For 12 point defects in crystals that contain tellurium, the change in volume per atom, distance to the site's neighbours and substitution energy were calculated with PET-OMat-S using UPET 0.3.1, and the results are collected below.

```
crystal,crystal structure,defect,change in volume (%),mean distance to neighbours (Å),substitution energy (eV)
TiRuTe,half-Heusler,"As-doped, cell of 24 atoms",-1.377,2.609,0.1
Zn3Cd3TeS5,P3m1,"Cu-doped, cell of 36 atoms",-0.497,2.399,1.5
BeTe,zinc blende,"Sn-doped, cell of 54 atoms",0.099,2.484,3.3
Ga3Te4,Fd-3m,"Ge-doped, cell of 28 atoms",0.346,2.945,0.3
Cd4TeSe3,P3m1,"In-doped, cell of 32 atoms",0.543,2.788,0.3
CuAgHgGeTe4,I-4,"In-doped, cell of 32 atoms",0.995,2.822,-0.6
MgCu2GeTe4,I-42m,"Ag-doped, cell of 40 atoms",1.135,2.771,0.0
AlAgTe2,R3m,"Sn-doped, cell of 28 atoms",1.696,3.098,0.1
Zn7TeSe2S4,R3m,"In-doped, cell of 42 atoms",1.768,2.627,1.1
PtTe2,CdI2 type,"Sb-doped, cell of 27 atoms",3.613,2.948,1.6
Mo3Te4,R-3,"Bi-doped, cell of 28 atoms",4.889,3.131,2.5
PtTeSe,P-3m1,"Nb-doped, cell of 24 atoms",13.122,2.827,0.5
```

No clear link between the substitution energy and the change in volume per atom shows up in these results. The substitution energy ranges from -0.6 eV for In-doped CuAgHgGeTe4 up to 3.3 eV for Sn-doped BeTe. All defects here are neutral. Their energies refer to atoms exchanged with the pure elements.